Here we look at 9 crystals of space group R-3. For each one, the band gap and effective hole mass were computed with PBE, using GPAW, and the results are collected in the table. Before these calculations, the crystal structures had been relaxed with a different method, PBEsol.

```
crystal    band gap (eV)  hole mass (mₑ)
Na2MoSnO6           2.34           3.128
LiAsO3              3.71           2.967
Na2NbSbO6           2.72           2.596
K6InAuS4            0.79           2.240
ScGa3O6             3.39           1.952
LiVO3               2.59           1.885
LiNbO3              3.98           1.824
ZrZnBr6             1.76           0.668
ZnSnBr6             0.80           0.489
```

Knowing the effective hole mass of a crystal in this table tells you little about its band gap. Splitting the table helps here. Crystals that contain oxygen, 6 in all, average 2.392 mₑ in effective hole mass, and the rest average 1.132 mₑ.